## Calculated maximum gap near the Fermi level and maximum shift of a host atom for point defects in crystals that contain tungsten

This table gathers calculated maximum gap near the Fermi level and maximum shift of a host atom for 12 point defects in crystals that contain tungsten. The calculations were done in VASP with rev-vdW-DF2.

```
crystal    crystal structure                                            defect  max. gap near the Fermi level (eV)  max. shift of a host atom (Å)
WMoTe4                  Pmma                 Mo interstitial, cell of 25 atoms                                0.26                           0.48
WMo3Se8                 Pmm2        Se vacancy (site 2 of 4), cell of 23 atoms                                0.27                           0.05
W4Te7Se                   Pm        Te vacancy (site 6 of 7), cell of 23 atoms                                0.32                           0.20
WTeSe                   P3m1        Se vacancy (site 4 of 4), cell of 35 atoms                                0.33                           0.15
WMoS4                   Pmma                 Cu interstitial, cell of 25 atoms                                0.56                           0.18
W2Mo2Se7S               P3m1        Se vacancy (site 1 of 7), cell of 35 atoms                                0.59                           0.09
WMo3Se7S                P3m1  S-on-Se antisite (site 2 of 7), cell of 36 atoms                                0.61                           0.04
W3MoSe8                P-6m2        Se vacancy (site 3 of 4), cell of 35 atoms                                0.69                           0.09
WMoTe2Se2              P-6m2                W-on-Mo antisite, cell of 24 atoms                                0.76                           0.01
W3MoTe8                 Pmm2  Mo-on-W antisite (site 2 of 3), cell of 24 atoms                                0.78                           0.01
W3MoSe6S2                 Cm  Se-on-S antisite (site 2 of 2), cell of 24 atoms                                0.85                           0.03
WMoSe4                  Pmmn                W-on-Mo antisite, cell of 24 atoms                                0.87                           0.01
```

Of the crystals in the table, the W-on-Mo antisite in WMoSe4 has the largest maximum gap near the Fermi level, at 0.87 eV, and the Mo interstitial in WMoTe4 has the smallest maximum gap near the Fermi level, at 0.26 eV. On the whole, the maximum shift of a host atom goes down as the maximum gap near the Fermi level goes up: where the maximum gap near the Fermi level is larger, the maximum shift of a host atom tends to be smaller. Not every pair fits. The Cu interstitial in WMoS4 has a maximum gap near the Fermi level of 0.56 eV and the Se vacancy in WMo3Se8 one of 0.27 eV, so the maximum gap near the Fermi level of the Cu interstitial in WMoS4 is larger, but the maximum shift of a host atom of the Cu interstitial in WMoS4 is larger: 0.18 Å, compared with 0.05 Å for the Se vacancy in WMo3Se8. Likewise, the Se-on-S antisite in W3MoSe6S2 has a larger maximum gap near the Fermi level than the W-on-Mo antisite in WMoTe2Se2 (0.85 eV and 0.76 eV, respectively), while its maximum shift of a host atom is larger (0.03 Å against 0.01 Å).